What follows is a table of 13 films that contain germanium. For each, the density of states near the Fermi level and work function come from calculations with LDA, carried out in GPAW. Before these calculations, each structure was relaxed with another method, PBEsol.

```
crystal             crystal structure                     film  DOS within 0.2 eV of the Fermi level (states/eV per atom)  work function (eV)
Ge3Sn4(110)                      C2/m                    8.0 Å                                                      0.427               4.330
Pt3Si2Ge(100)                       –   8 Å, Ge at the surface                                                      0.439               5.055
GaInAu2Ge(0001)                     –  13 Å, Ge at the surface                                                      0.450               4.568
CoNi2PtSi2Ge2(001)                  –   9 Å, Pt at the surface                                                      0.461               4.888
PdPtGe2(010)                   Pmn2_1                    5.7 Å                                                      0.528               5.001
WSiGe(100)                       I4mm                    8.1 Å                                                      0.542               5.058
Ge2Pb3(0001)                        –  15 Å, Ge at the surface                                                      0.549               4.581
CoNiSiGe(110)                  Pmc2_1                    8.4 Å                                                      0.561               4.758
SrNi2Ge2(100)                  I4/mmm                   12.4 Å                                                      0.635               4.099
TiSiGe(110)                      Fdd2                    6.4 Å                                                      0.665               4.484
HfGe2(100)                          –   8 Å, Ge at the surface                                                      0.700               4.753
TiPtSiGe(100)                       –   7 Å, Pt at the surface                                                      0.718               5.118
TiVSiGe(100)                        –    7 Å, V at the surface                                                      0.854               4.619
```

The work function ranges from 4.099 eV for SrNi2Ge2(100) up to 5.118 eV for TiPtSiGe(100). The density of states near the Fermi level does not appear to follow the work function in any clear way for this set of crystals. Compare Ge2Pb3(0001) and TiVSiGe(100). Their work function hardly differs, at 4.581 eV and 4.619 eV, while their density of states near the Fermi level is clearly apart, at 0.549 states/eV per atom and 0.854 states/eV per atom.